For 9 crystals of space group I-4, we calculated the density, maximum zone-centre phonon frequency without LO shift, elastic constant C33 and Poisson's ratio with MACE-MPA-0, using MACE. The results are collected in the table below. These results do not indicate whether the crystals can all be made. Some of them have so far existed only on paper.

| crystal | density (g/cm³) | max. phonon at Γ, no LO shift (cm⁻¹) | C33 (GPa) | Poisson's ratio |
|---|---|---|---|---|
| Cd4SiGeO8 | 5.467 | 807 | 110.71 | 0.414 |
| AgPbBO4 | 6.339 | 770 | 60.43 | 0.407 |
| AlAgSnTe4 | 5.217 | 281 | 37.65 | 0.282 |
| Al2CuAgS4 | 3.627 | 416 | 82.76 | 0.348 |
| AgSnBO4 | 5.139 | 795 | 80.73 | 0.390 |
| Ga4InSb4P | 5.276 | 322 | 68.89 | 0.279 |
| Zn4SiSnO8 | 4.936 | 809 | 142.92 | 0.361 |
| ZnAg2SiSe4 | 5.205 | 360 | 52.83 | 0.374 |
| AgGeBO4 | 4.860 | 902 | 129.14 | 0.353 |

In general, the elastic constant C33 is higher where the maximum zone-centre phonon frequency without LO shift is higher, with some exceptions. An example that departs from the trend is AgPbBO4. Its maximum zone-centre phonon frequency without LO shift of 770 cm⁻¹ lies above the 416 cm⁻¹ of Al2CuAgS4, yet its elastic constant C33 is lower: 60.43 GPa against 82.76 GPa. Taking only the 5 crystals that contain oxygen, the mean elastic constant C33 comes to 104.79 GPa. Over all other entries it is 60.53 GPa.